Below you will find 10 films that contain aluminium. Their work function, band gap and mean nearest-neighbour distance were computed with LDA in VASP.

| crystal | crystal structure | film | work function (eV) | band gap (eV) | mean nearest-neighbour distance (Å) |
|---|---|---|---|---|---|
| Al9In6Co5(111) | – | 11 Å, In at the surface | 4.0 | 0.000 | 2.52 |
| Ti2Al3Ge(001) | – | 12 Å, Ge at the surface | 4.1 | 0.000 | 2.70 |
| NbAlN2(11-20) | R-3m | 5.7 Å | 4.1 | 0.000 | 1.97 |
| Al5Co2(001) | C2/m | 17.8 Å | 4.3 | 0.000 | 2.42 |
| Al5In2(100) | C2/m | 4.5 Å | 4.4 | 0.000 | 2.80 |
| TiTaAl4(010) | Amm2 | 3.9 Å | 4.4 | 0.000 | 2.71 |
| ZnAl4Pt(100) | I422 | 6.1 Å | 4.5 | 0.000 | 2.51 |
| Al4Cu2AgPd(110) | – | 8 Å, Pd at the surface | 4.7 | 0.000 | 2.52 |
| AlCoW(0001) | P3_112 | 4.3 Å | 4.8 | 0.000 | 2.43 |
| Al5Ni2Cu2Pt(11-20) | P3m1 | 6.0 Å | 4.8 | 0.000 | 2.40 |

Al5In2(100) comes out on top in mean nearest-neighbour distance, at 2.80 Å, while NbAlN2(11-20) sits at the bottom with 1.97 Å. We do not see any clear link between mean nearest-neighbour distance and work function for these crystals.